The table lists net spin moment per atom and formation energy for 7 crystals that contain manganese, calculated with PBE in VASP 6.6.1. Unlike the other columns, the mean atomic mass comes from the formula alone.

| crystal | structure | net moment per atom (μB) | mean atomic mass (u) | formation energy (eV/atom) |
|---|---|---|---|---|
| Mn4CrGa5Co10 | R-3m | 0.97 | 60.5 | -0.203 |
| HfMnSi | Pnma | 0.49 | 87.2 | -0.680 |
| Ca7Mn4Ga4Sn9 | P4/m | 0.46 | 77.0 | -0.332 |
| Nb9Mn2Ni2Ge | I4/mcm | 0.28 | 81.1 | -0.152 |
| Mn3MoO8 | P2/m | 0.27 | 32.4 | -1.783 |
| Mn4NiGe | P4/mcc | 0.00 | 58.5 | 0.156 |
| SrMnPt | Pmc2_1 | 0.00 | 112.5 | -0.371 |

In this set, the net spin moment per atom does not follow the formation energy in any clear way.